Worked example: density, maximum zone-centre phonon frequency without LO shift and mean nearest-neighbour distance of crystals of space group P4/nmm

The table below lists the density, maximum zone-centre phonon frequency without LO shift and mean nearest-neighbour distance of 6 crystals of space group P4/nmm. All values were calculated with MACE-MPA-0 in MACE.

| crystal | density (g/cm³) | max. phonon at Γ, no LO shift (cm⁻¹) | mean nearest-neighbour distance (Å) |
|---|---|---|---|
| AlNiBN | 5.0 | 1258.67 | 1.692 |
| LaBeSbO | 6.0 | 469.92 | 2.469 |
| TaRuGe | 11.8 | 253.33 | 2.547 |
| Co2Ni | 8.9 | 244.83 | 2.481 |
| BaHfGe | 6.2 | 137.26 | 3.024 |
| MnCdBi2 | 9.7 | 136.69 | 3.060 |

Of all crystals in the table, TaRuGe has the highest density, 11.8 g/cm³, while AlNiBN has the lowest density, 5.0 g/cm³. As a rule, crystals with a higher density are seen to have a larger mean nearest-neighbour distance as well, although there are exceptions. An exception to this tendency is formed by TaRuGe and BaHfGe. The density of TaRuGe is higher (11.8 g/cm³ against 6.2 g/cm³), yet its mean nearest-neighbour distance (2.547 Å) is smaller than that of BaHfGe (3.024 Å).